Crystals of space group P4/mmm: Fermi velocity, lattice parameter a and formation energy

This table covers 7 crystals of space group P4/mmm. For each, it gives the Fermi velocity, lattice parameter a and formation energy. We calculated them with PBE+D3 in CP2K.

| crystal | mean Fermi velocity (×10⁵ m/s) | a (Å) | formation energy (eV/atom) |
|---|---|---|---|
| MgCuPCl | 3.92 | 3.7776 | -0.392 |
| MgCuPBr | 4.37 | 3.7974 | -0.272 |
| MgCuPI | 4.56 | 3.8770 | -0.087 |
| GaAlP2 | 5.94 | 3.5924 | -0.226 |
| GaAlAs2 | 6.95 | 3.7542 | -0.154 |
| GaAlSb2 | 8.46 | 4.0794 | 0.032 |
| InAs | 10.77 | 2.8860 | 0.103 |

The Fermi velocity and the formation energy tend to rise together. A higher Fermi velocity usually goes with a higher formation energy. GaAlP2 and MgCuPI break the pattern. The Fermi velocity is 5.94 ×10⁵ m/s for GaAlP2 and 4.56 ×10⁵ m/s for MgCuPI. The formation energy is -0.226 eV/atom for GaAlP2 and -0.087 eV/atom for MgCuPI, so that of GaAlP2 is lower. Of all crystals here, InAs has the highest Fermi velocity, with 10.77 ×10⁵ m/s. At the other end is MgCuPCl, with 3.92 ×10⁵ m/s.